Computed basal-plane Drude plasma energy and basal-plane product of resistivity and mean free path for crystals with the hcp structure

Each row of the table is one of 8 crystals with the hcp structure, and the columns give the basal-plane Drude plasma energy and basal-plane product of resistivity and mean free path. These values were obtained by calculation with LDA (VWN) in FLEUR MaX-R8.1. The structures used here were relaxed beforehand with PBEsol, another method.

| crystal | basal-plane Drude plasma energy (eV) | basal-plane product of resistivity and mean free path (×10⁻¹⁶ Ω m²) |
|---|---|---|
| Ag | 9.1 | 7.98 |
| Hf | 4.2 | 15.10 |
| Mg | 7.7 | 9.36 |
| Os | 8.2 | 6.28 |
| Zn | 8.5 | 10.41 |
| Cd | 7.7 | 12.34 |
| Ru | 8.6 | 5.11 |
| Ti | 3.9 | 12.25 |

Of all the crystals listed, Hf has the largest basal-plane product of resistivity and mean free path and Ru the smallest basal-plane product of resistivity and mean free path, with 15.10 ×10⁻¹⁶ Ω m² and 5.11 ×10⁻¹⁶ Ω m². There is a tendency here, though not a strict law. A larger basal-plane product of resistivity and mean free path generally goes with a lower basal-plane Drude plasma energy. The trend breaks for Ag and Os: Ag has a larger basal-plane product of resistivity and mean free path (7.98 ×10⁻¹⁶ Ω m², against 6.28 ×10⁻¹⁶ Ω m² for Os), but the basal-plane Drude plasma energy of Ag is higher, at 9.1 eV against 8.2 eV. Even with nearly equal basal-plane product of resistivity and mean free path, at 12.34 ×10⁻¹⁶ Ω m² for Cd and 12.25 ×10⁻¹⁶ Ω m² for Ti, the two crystals differ clearly in basal-plane Drude plasma energy, which is 7.7 eV and 3.9 eV.